The table below gives the lattice parameter a and longitudinal speed of sound of 10 crystals with the cubic perovskite structure that contain oxygen, all calculated with HSE06 in the unnamed code.

```
crystal  a (Å)  longitudinal speed of sound (km/s)
TaAgO3   3.957                               6.378
BaSnO3   4.121                               6.408
BaGeO3   3.902                               6.906
NaTaO3   3.940                               7.481
KTaO3    3.986                               7.495
BaTiO3   3.977                               7.519
LiTaO3   3.923                               7.585
SrGeO3   3.797                               7.718
BaSiO3   3.775                               7.771
CaGeO3   3.731                               8.666
```

The longitudinal speed of sound ranges from 6.378 km/s for TaAgO3 to 8.666 km/s for CaGeO3. On the whole, the lattice parameter a is smaller where the longitudinal speed of sound is higher. The tendency does not hold for BaTiO3 and BaGeO3. With a longitudinal speed of sound of 7.519 km/s, BaTiO3 exceeds BaGeO3 (6.906 km/s), while its lattice parameter a of 3.977 Å is larger than the 3.902 Å of BaGeO3. A further exception is found in KTaO3 and TaAgO3. Although the longitudinal speed of sound of KTaO3 is higher, at 7.495 km/s compared with 6.378 km/s, its lattice parameter a (3.986 Å) is larger than that of TaAgO3 (3.957 Å). For LiTaO3 7.585 km/s, NaTaO3 7.481 km/s, KTaO3 7.495 km/s, where one element moves down its group, the longitudinal speed of sound shows no consistent trend.